Using CP2K with PBEsol, we computed the mean nearest-neighbour distance and density of states near the Fermi level of 20 crystals that contain germanium. The table gives the values.

| crystal | structure | mean nearest-neighbour distance (Å) | DOS within 0.2 eV of the Fermi level (states/eV per atom) |
|---|---|---|---|
| Si2Ge3C | P3m1 | 2.22 | 0.1 |
| Co3RuSi3Ge | R3 | 2.33 | 0.5 |
| ScInGeO | R-3m | 2.35 | 0.4 |
| CoPtSiGe | P2_1 | 2.36 | 0.4 |
| NiIrGe | Amm2 | 2.37 | 0.7 |
| NiPdGe | Amm2 | 2.40 | 0.3 |
| PtIrSiGe | Pm | 2.44 | 0.2 |
| NiGe | P6/mmm | 2.46 | 0.7 |
| PdPt3Si2Ge2 | Pm | 2.47 | 0.2 |
| PtIr3Si2Ge2 | Amm2 | 2.51 | 0.5 |
| V6GeSn | P-6m2 | 2.60 | 1.3 |
| TiGe | NiAs type | 2.61 | 0.5 |
| VGe3 | Pm-3n | 2.62 | 0.6 |
| Ti3WSi2Ge2 | Pm | 2.62 | 0.5 |
| Pt4GeSn | P-6m2 | 2.65 | 0.5 |
| Ge5Pb3 | Cm | 2.68 | 0.4 |
| ZrPtGe2 | P4/nmm | 2.71 | 0.5 |
| Ge2SnPb | P-4m2 | 2.72 | 0.1 |
| SrAlGe | P-6m2 | 2.81 | 0.4 |
| GeSb2Te4 | R-3m | 3.02 | 0.4 |

Across the table, the mean nearest-neighbour distance gave no clear indication of the density of states near the Fermi level. With almost equal mean nearest-neighbour distances (2.60 Å and 2.61 Å), V6GeSn and TiGe still came out with clearly different densities of states near the Fermi level, 1.3 states/eV per atom and 0.5 states/eV per atom.